This table holds calculated elastic constant C13, elastic constant C33 and volume per atom for 10 crystals of space group P3m1, obtained with r2SCAN in the unnamed plane-wave code.

| crystal | C13 (GPa) | C33 (GPa) | volume per atom (Å³) |
|---|---|---|---|
| Hf2WCN2 | 100.8 | 764.7 | 11.4 |
| TiWSiC3 | 126.8 | 406.6 | 12.1 |
| Rb2KNb3O9 | 41.5 | 212.6 | 13.5 |
| AlCuIr | 115.3 | 355.2 | 13.5 |
| TaWMoAs3 | 156.6 | 399.3 | 16.5 |
| Si5Ge | 39.4 | 199.3 | 20.5 |
| GaIn2As3 | 32.8 | 121.9 | 26.6 |
| Zn3Te2Se | 30.4 | 102.1 | 26.6 |
| GaIn5SbAs5 | 28.9 | 116.1 | 28.6 |
| Mg2Cd2TeSe3 | 32.8 | 76.2 | 29.3 |

A larger volume per atom tended to go with a lower elastic constant C33. TaWMoAs3 and Rb2KNb3O9 went against this. TaWMoAs3 had the larger volume per atom, 16.5 Å³ against 13.5 Å³, but its elastic constant C33, 399.3 GPa, was higher than the 212.6 GPa of Rb2KNb3O9. For the crystals that contain tungsten, 3 in all, the mean volume per atom came to 13.3 Å³. The others averaged 22.7 Å³.